**Defect formation energy and density of states near the Fermi level of point defects in crystals that contain sulfur**

The defect formation energy and density of states near the Fermi level of 10 point defects in crystals that contain sulfur are given in the table. All of them were obtained from calculations with PBE+D3(BJ) in VASP.

| crystal | crystal structure | defect | defect formation energy (eV) | DOS within 0.4 eV of the Fermi level (states/eV per atom) |
|---|---|---|---|---|
| HfNbS4 | P-3m1 | Hf vacancy, cell of 23 atoms | 8.5 | 0.65 |
| Ta2WMoS8 | Pmm2 | Ta vacancy (site 2 of 2), cell of 23 atoms | 6.7 | 0.53 |
| NbWSe3S | P3m1 | Nb vacancy, cell of 23 atoms | 4.8 | 0.31 |
| TaWSe2S2 | P3m1 | Se-on-W antisite, cell of 24 atoms | 4.8 | 0.49 |
| TiS2 | CdI2 type | S interstitial, cell of 28 atoms | 2.2 | 0.31 |
| VCrS4 | P-6m2 | S vacancy (next to 3 V), cell of 23 atoms | 2.0 | 0.28 |
| NbMo3S8 | P-6m2 | S interstitial, cell of 37 atoms | 1.8 | 0.19 |
| TaW3Te2S6 | P3m1 | Te-on-S antisite (site 3 of 6), cell of 36 atoms | 1.5 | 0.24 |
| TiMo3Te4S4 | P3m1 | Te-on-S antisite (site 1 of 4), cell of 36 atoms | 0.7 | 0.37 |
| NbWMo2S8 | Pmm2 | W-on-Mo antisite (site 2 of 2), cell of 24 atoms | 0.2 | 0.23 |

As a rough guide, the crystals whose defect formation energy is higher are mostly also the ones whose density of states near the Fermi level is higher. An example that does not fit is the S vacancy in VCrS4, whose defect formation energy of 2.0 eV is higher than the 0.7 eV of the Te-on-S antisite in TiMo3Te4S4, while its density of states near the Fermi level, at 0.28 states/eV per atom, is lower than the 0.37 states/eV per atom of the Te-on-S antisite in TiMo3Te4S4. We treat the defects as neutral, and the energies assume atoms are exchanged with the pure elements.